**Computed density, formation energy, lattice parameter a and maximum zone-centre phonon frequency without LO shift of crystals of the Cu3Au type**

The following table covers 11 crystals of the Cu3Au type. It shows their calculated density, formation energy, lattice parameter a and maximum zone-centre phonon frequency without LO shift, obtained with PBE in Quantum ESPRESSO.

| crystal | density (g/cm³) | formation energy (eV/atom) | a (Å) | max. phonon at Γ, no LO shift (cm⁻¹) |
|---|---|---|---|---|
| AuSn3 | 9.2 | 0.0371 | 4.639 | 109 |
| TaHg3 | 16.0 | 0.4431 | 4.335 | 124 |
| ScIn3 | 6.9 | −0.3053 | 4.536 | 180 |
| CdPt3 | 17.6 | −0.1692 | 4.034 | 182 |
| FePt3 | 17.8 | −0.2112 | 3.912 | 183 |
| FePd3 | 10.6 | −0.1147 | 3.891 | 212 |
| NiW3 | 17.1 | 0.1831 | 3.901 | 219 |
| Cu3Pt | 12.4 | −0.1363 | 3.723 | 225 |
| AgMo3 | 10.3 | 0.4081 | 3.995 | 226 |
| Al3Rh | 5.2 | −0.4930 | 3.875 | 355 |
| Li3Cu | 2.3 | 0.0154 | 3.927 | 419 |

Compare the columns for maximum zone-centre phonon frequency without LO shift and lattice parameter a. Where the maximum zone-centre phonon frequency without LO shift is higher, the lattice parameter a is mostly smaller. AgMo3 and FePd3 go against this tendency. AgMo3 has the higher maximum zone-centre phonon frequency without LO shift of the two (226 cm⁻¹ and 212 cm⁻¹), but its lattice parameter a of 3.995 Å is larger than that of FePd3, which is 3.891 Å. Li3Cu and Cu3Pt also go against the tendency. With 419 cm⁻¹, the maximum zone-centre phonon frequency without LO shift of Li3Cu is higher than the 225 cm⁻¹ of Cu3Pt. Its lattice parameter a, however, is larger, at 3.927 Å compared with 3.723 Å.

With PBE, volumes tend to come out a little too large, and so densities come out a little too low.